# Calculated volume per atom, minimum optical phonon frequency and maximum zone-centre phonon frequency without LO shift of crystals that contain gallium

Here 18 crystals that contain gallium are set out with their volume per atom, minimum optical phonon frequency and maximum zone-centre phonon frequency without LO shift. None of these figures is measured: each was computed with r2SCAN in the unnamed plane-wave code.

```
crystal             volume per atom (Å³)  min. optical phonon at Γ (cm⁻¹)  max. phonon at Γ, no LO shift (cm⁻¹)
AlGaIn2Se6 (P-6m2)                 24.59                           -115.8                                   356
Ga3BSb3N (Cm)                      21.90                            -55.6                                   906
GaIn5SbP5 (P3m1)                   26.28                             27.3                                   344
Al3Ga2InAs6 (P3m1)                 23.73                             36.9                                   381
AlGa5SbP5 (P3m1)                   21.62                             38.8                                   447
Ga2InSb3 (C222)                    30.87                             46.3                                   213
Ga2Se3 (I4_1md)                    28.16                             49.1                                   304
Ga3B2As5 (R3m)                     19.05                             51.8                                   659
GaCuO2 (P6_3/mmc)                  10.89                             52.9                                   767
AlGa2As2P (P3m1)                   21.97                             60.8                                   415
Ga4As3P (Amm2)                     22.09                             65.4                                   345
Mg2GaCuSe4 (I-42m)                 24.01                             68.0                                   304
AlGaSbP (P3m1)                     24.45                             71.7                                   379
TiGa2Ag (P-6m2)                    16.35                             77.7                                   277
AlGa3P4 (Amm2)                     20.34                             83.7                                   442
InGaZnO4 (Imma)                    11.51                             91.4                                   647
AlGa4N5 (I-4m2)                    11.18                            133.8                                   783
Al4GaP5 (I-4)                      20.50                            142.7                                   441
```

At one end of the range of maximum zone-centre phonon frequencies without LO shift stands Ga3BSb3N, with 906 cm⁻¹. At the other end is Ga2InSb3, with 213 cm⁻¹. Crystals with a larger volume per atom tend, on the whole, to have a lower maximum zone-centre phonon frequency without LO shift. Compare Al3Ga2InAs6 with TiGa2Ag. The volume per atom of Al3Ga2InAs6 is larger (23.73 Å³ against 16.35 Å³), while its maximum zone-centre phonon frequency without LO shift is higher (381 cm⁻¹ against 277 cm⁻¹). Comparing Ga3BSb3N with InGaZnO4 gives another exception. Although Ga3BSb3N has the larger volume per atom, at 21.90 Å³ against 11.51 Å³, its maximum zone-centre phonon frequency without LO shift of 906 cm⁻¹ is higher than the 647 cm⁻¹ found for InGaZnO4. Taking the 3 crystals that contain selenium on their own, we find a mean maximum zone-centre phonon frequency without LO shift of 321 cm⁻¹. For the remainder the mean is 496 cm⁻¹. Although Ga3BSb3N and Ga4As3P share practically the same volume per atom (21.90 Å³, 22.09 Å³), their maximum zone-centre phonon frequencies without LO shift of 906 cm⁻¹ and 345 cm⁻¹ are clearly apart. Look first at the sign of each phonon frequency in the table. A minus sign marks an imaginary frequency, and one such frequency is enough to show that the structure is not stable in this form.